**Crystals that contain cadmium, elastic constant C33, formation energy, mean nearest-neighbour distance and Debye temperature**

The table below holds the elastic constant C33, formation energy, mean nearest-neighbour distance and Debye temperature for 13 crystals that contain cadmium. All values are computed with PET-OMat-S+D3(BJ) in UPET.

| crystal | C33 (GPa) | formation energy (eV/atom) | mean nearest-neighbour distance (Å) | elastic Debye temperature (K) |
|---|---|---|---|---|
| CdZnS2 (P3m1) | 122.61 | -0.747 | 2.384 | 260.1 |
| Li2CdSnS4 (I-42m) | 48.64 | -0.964 | 2.405 | 256.6 |
| ZnCdSe2 (R3m) | 98.76 | -0.579 | 2.503 | 213.5 |
| Ga2CdSnAs4 (I-42m) | 82.54 | -0.154 | 2.521 | 242.8 |
| BeCd2Te2Se (P3m1) | 100.07 | -0.369 | 2.521 | 183.9 |
| ZnCdHgSe3 (P3m1) | 92.09 | -0.426 | 2.557 | 181.0 |
| Cd4TeS3 (P-4m2) | 62.44 | -0.580 | 2.584 | 182.7 |
| Zn2CdTe2Se (I-4m2) | 68.44 | -0.433 | 2.596 | 214.0 |
| Cd5TeSe4 (I-4m2) | 57.19 | -0.505 | 2.673 | 169.5 |
| ZnCdTe2 (P3m1) | 81.76 | -0.349 | 2.704 | 172.2 |
| HgCdTe2 (R3m) | 63.57 | -0.215 | 2.830 | 135.7 |
| Rb4CdAsP (R3m) | 31.60 | -0.334 | 3.028 | 134.6 |
| Cs4CdAsP (R3m) | 28.31 | -0.358 | 3.117 | 119.6 |

In this table CdZnS2 reaches the highest elastic constant C33, 122.61 GPa, while Cs4CdAsP has the lowest elastic constant C33, 28.31 GPa. The mean nearest-neighbour distance and the elastic constant C33 tend to run against each other: where the mean nearest-neighbour distance is larger, the elastic constant C33 is mostly lower.

This does not hold for ZnCdTe2 and Li2CdSnS4: ZnCdTe2 has the larger mean nearest-neighbour distance of the two, 2.704 Å against 2.405 Å, and still the higher elastic constant C33, 81.76 GPa against 48.64 GPa. With mean nearest-neighbour distance values of 2.384 Å and 2.405 Å, CdZnS2 and Li2CdSnS4 are almost alike in this respect. Their elastic constant C33 values, 122.61 GPa and 48.64 GPa, are not.